Volume per atom, density and formation energy for a set of crystals that contain silicon

We calculated the volume per atom, density and formation energy of 14 crystals that contain silicon with PBE. The calculations used VASP. The table gives the results. The mean atomic mass follows directly from the composition. It is not computed.

```
crystal              mean atomic mass (u)  volume per atom (Å³)  density (g/cm³)  formation energy (eV/atom)
CoNi6PtSi4 (Pm)                        60                  11.5             8.62                      −0.537
HfTi2TaSi4 (Pmmm)                      71                  15.7             7.49                      −0.422
ZrSi3Ge4 (Amm2)                        58                  24.0             4.04                       0.229
HfSiO4 (P-4m2)                         45                  10.4             7.21                      −2.619
Hf2Ti3Nb3Si8 (Pmm2)                    63                  15.9             6.55                      −0.428
HfSiO4 (Ima2)                          45                  25.5             2.94                      −3.024
ZrTiSi2 (Cmmm)                         49                  16.4             4.94                      −0.512
Ca2SiO4 (I4/mmm)                       25                  10.9             3.74                      −2.899
NdFeAuSi3 (P-6m2)                      80                  16.5             8.07                      −0.278
NbVMoSi6 (P2)                          45                  13.7             5.49                      −0.488
Sc2Ga2SiO8 (C2/m)                      30                  11.9             4.14                      −2.640
ZrNbSiGe (Pmm2)                        71                  17.6             6.72                      −0.399
ZrSi2SnO8 (Cm)                         33                  22.9             2.38                      −2.525
TiTaSi2 (P2_1/m)                       71                  15.1             7.82                      −0.606
```

The density ranges from 2.38 g/cm³ for ZrSi2SnO8 to 8.62 g/cm³ for CoNi6PtSi4. In most cases, a higher density goes with a higher mean atomic mass. An exception is CoNi6PtSi4. Its density of 8.62 g/cm³ is higher than the 7.49 g/cm³ of HfTi2TaSi4. Its mean atomic mass of 60 u is lower than the 71 u of HfTi2TaSi4. The volume per atom of HfTi2TaSi4 is 15.7 Å³, compared with 11.5 Å³ for CoNi6PtSi4. This outweighs the heavier atoms of HfTi2TaSi4, so HfTi2TaSi4 is the less dense of the two. On average, the density is 4.08 g/cm³ for the 5 crystals that contain oxygen. For the rest, it is 6.64 g/cm³.